Minimum direct gaps across crystals of four elements

The table below collects the minimum direct gaps for 17 crystals of four elements, computed with LDA in CP2K. One thing to keep in mind is that the structures were relaxed beforehand with a different method, r2SCAN. The mean atomic mass column isn't a calculated result, since it simply follows from the formula.

```json
[
  {"crystal": "Y6ScGaN8 (P2/m)", "mean atomic mass (u)": 48, "minimum direct gap (eV)": 0.222},
  {"crystal": "Y3Sc2GaN6 (P2/m)", "mean atomic mass (u)": 43, "minimum direct gap (eV)": 0.280},
  {"crystal": "AlInCd2O5 (P6_3/mmc)", "mean atomic mass (u)": 50, "minimum direct gap (eV)": 0.434},
  {"crystal": "LaMnSbO (P4/nmm)", "mean atomic mass (u)": 83, "minimum direct gap (eV)": 0.596},
  {"crystal": "MgZn2CdO4 (Pm)", "mean atomic mass (u)": 41, "minimum direct gap (eV)": 0.615},
  {"crystal": "YSc2InN4 (Cmmm)", "mean atomic mass (u)": 44, "minimum direct gap (eV)": 0.663},
  {"crystal": "AlGa2Ag3O6 (C2/m)", "mean atomic mass (u)": 49, "minimum direct gap (eV)": 1.063},
  {"crystal": "Mg4TeSeS2 (P3m1)", "mean atomic mass (u)": 46, "minimum direct gap (eV)": 1.076},
  {"crystal": "YSc2In2N5 (C2/m)", "mean atomic mass (u)": 48, "minimum direct gap (eV)": 1.369},
  {"crystal": "Sc2GaIn2N5 (C2/m)", "mean atomic mass (u)": 46, "minimum direct gap (eV)": 1.481},
  {"crystal": "ZnSn2PbO6 (R3)", "mean atomic mass (u)": 61, "minimum direct gap (eV)": 1.639},
  {"crystal": "YAl2GaN4 (C2/m)", "mean atomic mass (u)": 34, "minimum direct gap (eV)": 1.828},
  {"crystal": "MgVAsO6 (Cm)", "mean atomic mass (u)": 27, "minimum direct gap (eV)": 2.069},
  {"crystal": "CaVAsO6 (Cm)", "mean atomic mass (u)": 29, "minimum direct gap (eV)": 2.115},
  {"crystal": "CdHClO (P6_3mc)", "mean atomic mass (u)": 41, "minimum direct gap (eV)": 2.192},
  {"crystal": "Y2VPO8 (I-4m2)", "mean atomic mass (u)": 32, "minimum direct gap (eV)": 2.866},
  {"crystal": "Na2PHO4 (P2_1)", "mean atomic mass (u)": 18, "minimum direct gap (eV)": 4.881}
]
```

- Broadly, crystals with a larger minimum direct gap have a lower mean atomic mass, though not every pair follows this.
- Take ZnSn2PbO6 and Y3Sc2GaN6, though. The minimum direct gap of ZnSn2PbO6 is larger, 1.639 eV to 0.280 eV, but its mean atomic mass, at 61 u, is higher than the 43 u of Y3Sc2GaN6.
- If you put YSc2In2N5 next to MgZn2CdO4, you see the tendency fail again. The minimum direct gap of YSc2In2N5 is larger (1.369 eV against 0.615 eV), but its mean atomic mass (48 u) is higher than that of MgZn2CdO4 (41 u).
- If we look down the minimum direct gap column, Na2PHO4 has the largest minimum direct gap, 4.881 eV, while Y6ScGaN8 has the smallest minimum direct gap, 0.222 eV.
- Averaging the minimum direct gap over the 3 crystals that contain vanadium gives 2.350 eV. Over the others it gives 1.310 eV.

Whether all of these crystals can be made is not something these calculations show, and some are known only on paper.